**Crystals of three elements: band gap and density**

Calculations with PBE+D4 in CP2K 2026.2 provided the band gap and density for the 14 crystals of three elements in the following table. Mean atomic masses were obtained from the formulas, not from the calculations. Band gaps calculated with PBE+D4 are usually smaller than measured ones.

```
crystal    structure  mean atomic mass (u)  band gap (eV)  density (g/cm³)
LiNO3           R-3c                  13.8           2.96             2.32
AlCuCl4         P2/m                  38.7           1.45             3.10
KLiBr3          R-3c                  57.1           0.00             3.39
AlBAs2         P-6m2                  46.9           0.00             3.65
AlBAs2          Amm2                  46.9           0.00             3.86
Al2SbAs          R3m                  62.7           0.52             4.01
Al3Ga2As5      I-4m2                  59.5           1.16             4.33
LuPO4         P6_222                  45.0           5.47             5.42
In2PN          P-4m2                  68.7           0.00             5.57
LiMg2Ag3       P-3m1                  63.2           0.00             6.02
BaAgAs      P6_3/mmc                 106.7           0.00             6.38
NaBiO2          C2/c                  66.0           0.87             7.10
Bi2SeO2       I4/mmm                 105.8           0.50             9.45
Lu4Bi3P        Pm-3m                 169.7           0.00            10.29
```

In general, a higher mean atomic mass goes with a higher density in this table, though not in every case. Compared with LuPO4, KLiBr3 has the higher mean atomic mass (57.1 u against 45.0 u), but its density, 3.39 g/cm³, is lower than the 5.42 g/cm³ of LuPO4. Although its atoms are heavier, KLiBr3 is the less dense of the two because they take up more room, 28.0 Å³ per atom against 13.8 Å³ for LuPO4. The 3 crystals that contain bismuth have a mean density of 8.95 g/cm³, while the others average 4.37 g/cm³. Of all entries, Lu4Bi3P has the highest density (10.29 g/cm³) and LiNO3 the lowest (2.32 g/cm³).